For this exercise we take 12 crystals of space group P2_1/m that contain sulfur and tabulate their maximum zone-centre phonon frequency without LO shift, band gap and volume per atom. Every value was calculated with PBEsol, using the unnamed code.

| crystal | max. phonon at Γ, no LO shift (cm⁻¹) | band gap (eV) | volume per atom (Å³) |
|---|---|---|---|
| Bi4SeS5 | 279.8 | 1.035 | 24.759 |
| SrSO3 | 953.9 | 4.309 | 13.901 |
| HfVS4 | 358.5 | 0.000 | 17.442 |
| PbSO3 | 913.7 | 3.241 | 14.494 |
| HfSnS4 | 331.3 | 0.161 | 20.304 |
| Sb4SeS5 | 317.1 | 0.986 | 24.084 |
| CdSO3 | 931.9 | 2.464 | 12.548 |
| ZrHfS4 | 350.0 | 0.846 | 19.480 |
| In3BiS6 | 332.9 | 1.491 | 22.981 |
| HfTiS4 | 355.2 | 0.489 | 18.152 |
| BaSO3 | 941.3 | 4.252 | 15.963 |
| GeSO3 | 919.0 | 3.126 | 15.059 |

Looking down the band gap column, the values run from 0.000 eV for HfVS4 up to 4.309 eV for SrSO3. The maximum zone-centre phonon frequency without LO shift and the band gap broadly rise together: the crystals with a higher maximum zone-centre phonon frequency without LO shift are, for the most part, those with a larger band gap.

This does not hold for every pair. Although the maximum zone-centre phonon frequency without LO shift of HfVS4 (358.5 cm⁻¹) is higher than that of Bi4SeS5 (279.8 cm⁻¹), the band gap of HfVS4 is smaller: 0.000 eV against 1.035 eV. Compare CdSO3 and BaSO3. Their maximum zone-centre phonon frequencies without LO shift are nearly equal (931.9 cm⁻¹ and 941.3 cm⁻¹), whereas the band gap is 2.464 eV for the one and 4.252 eV for the other. Averaged over the 5 crystals that contain oxygen, the band gap comes to 3.478 eV, compared with 0.715 eV for the rest. It is usual for band gaps from PBEsol to fall below the measured values.